For this report I calculated the band gaps of 9 crystals of space group I4_1/amd that contain oxygen, using WC in FLEUR, and the results are gathered in the table below. Prior to the calculations reported here, each structure was relaxed with PBE. The mean atomic mass in the table is not a calculated result, as it follows directly from the chemical formula.

```
crystal,band gap (eV),mean atomic mass (u)
TiO2,2.066,26.62
ZrSiO4,4.543,30.55
SnSiO4,1.854,35.13
LiInO2,1.702,38.44
ZrO2,3.841,41.07
HfSiO4,5.283,45.10
SnO2,1.198,50.24
NaLuO2,3.727,57.49
HfO2,4.337,70.16
```

- The band gap is largest for HfSiO4, at 5.283 eV, and smallest for SnO2, at 1.198 eV.
- No clear trend links the mean atomic mass to the band gap in this set of results.
- The band gap increases steadily along the series TiO2 2.066 eV, ZrO2 3.841 eV, HfO2 4.337 eV, in which a single element is swapped for the one below it in the periodic table.